Films that contain aluminium: work function, mean nearest-neighbour distance and surface energy

I ran 16 films that contain aluminium through VASP 6.6.1 at the r2SCAN level. The table gives their work function, mean nearest-neighbour distance and surface energy.

```
crystal           crystal structure   film  work function (eV)  mean nearest-neighbour distance (Å)  surface energy (J/m²)
Sc3Al(0001)                P6_3/mmc  5.0 Å               3.823                                2.969                  1.357
Sc2Al(10-10)               P6_3/mmc  4.2 Å               3.463                                2.849                  1.545
BaAlSi(11-20)                 P-6m2  8.6 Å               3.237                                2.798                  0.876
TiAl2(001)                 I4_1/amd  6.0 Å               4.339                                2.733                  1.716
TiAl3(111)               Cu3Au type  9.1 Å               4.418                                2.726                  1.108
NaAlSi(100)                  P4/nmm  6.2 Å               3.876                                2.701                  0.772
NbAl3(100)                   I4/mmm  9.6 Å               4.387                                2.690                  2.185
TiAl(100)                    P4/nmm  8.4 Å               3.811                                2.686                  1.599
TiNbAl6(010)                   C2/m  5.7 Å               4.416                                2.684                  2.079
AlIn2SbP2(11-20)              P-3m1  5.7 Å               4.482                                2.604                  0.605
TiAlRu2(110)                 P4/mmm  4.3 Å               4.542                                2.526                  2.607
MgAl2Cu(001)                   Cmcm  7.0 Å               4.049                                2.471                  1.563
AlGaNi2(110)                Heusler  4.1 Å               4.857                                2.466                  1.587
Al2Pd(311)             antifluorite  3.6 Å               4.235                                2.428                  1.633
Sc2AlIn2N5(100)                C2/m  9.1 Å               5.143                                2.116                  2.752
MgAlB4(100)                    Immm  4.6 Å               4.708                                1.908                  2.748
```

For work function, Sc2AlIn2N5(100) is at the top with 5.143 eV. BaAlSi(11-20) is at the bottom with 3.237 eV. If you sort by mean nearest-neighbour distance, the work function mostly drops as you go. A larger mean nearest-neighbour distance tends to mean a smaller work function. Compare TiAl3(111) with MgAl2Cu(001). TiAl3(111) has a larger mean nearest-neighbour distance (2.726 Å against 2.471 Å). Its work function, though, is larger: 4.418 eV against 4.049 eV.